Below are the surface energy, band gap, electron affinity and ionisation energy of 14 films that contain lanthanum. All values come from PBE calculations run in VASP.

| crystal | crystal structure | film | surface energy (J/m²) | band gap (eV) | electron affinity (eV) | ionisation energy (eV) |
|---|---|---|---|---|---|---|
| CsLaNF(11-20) | R3m | 5.8 Å | 0.44 | 0.635 | 1.264 | 1.899 |
| LaLuO3(010) | P2_1/m | 5.6 Å | 1.13 | 2.436 | 1.435 | 3.872 |
| LaAgO2(11-20) | P6_3/mmc | 5.8 Å | 0.69 | 2.076 | 1.843 | 3.920 |
| La2SO2(11-20) | P-3m1 | 6.1 Å | 0.88 | 2.225 | 1.780 | 4.005 |
| LaCuO2(10-10) | R-3m | 6.7 Å | 1.11 | 0.196 | 3.895 | 4.091 |
| Ba2LaTaO6(010) | C2/m | 6.1 Å | 0.91 | 2.097 | 2.391 | 4.488 |
| La4Y2O9(001) | C2/m | 8.8 Å | 0.53 | 3.460 | 1.458 | 4.918 |
| LaSbSe2O(100) | P4/nmm | 8.1 Å | 0.35 | 0.841 | 4.181 | 5.022 |
| La2MgTiO6(010) | P2_1/c | 5.7 Å | 0.93 | 3.243 | 1.889 | 5.132 |
| LaAlO3(100) | I4/mcm | 8.1 Å | 1.16 | 3.673 | 2.404 | 6.077 |
| LaSeBr(010) | Pnma | 4.5 Å | 0.06 | 2.772 | 3.347 | 6.119 |
| RbLaCl4(11-20) | R-3m | 10.2 Å | 0.12 | 3.923 | 2.929 | 6.852 |
| LaTaSi2O8(100) | I-4m2 | 10.4 Å | 0.39 | 2.909 | 4.015 | 6.925 |
| LaVO4(100) | I4_1/amd | 7.5 Å | 0.40 | 3.121 | 3.853 | 6.974 |

For the ionisation energy, the range runs from 1.899 eV for CsLaNF(11-20) up to 6.974 eV for LaVO4(100). There is a tendency for a higher ionisation energy to come with a larger electron affinity, with some exceptions. For La2MgTiO6(010) against LaCuO2(10-10) it works the other way: the higher ionisation energy belongs to La2MgTiO6(010) (5.132 eV against 4.091 eV), but the electron affinity of La2MgTiO6(010) is smaller (1.889 eV against 3.895 eV).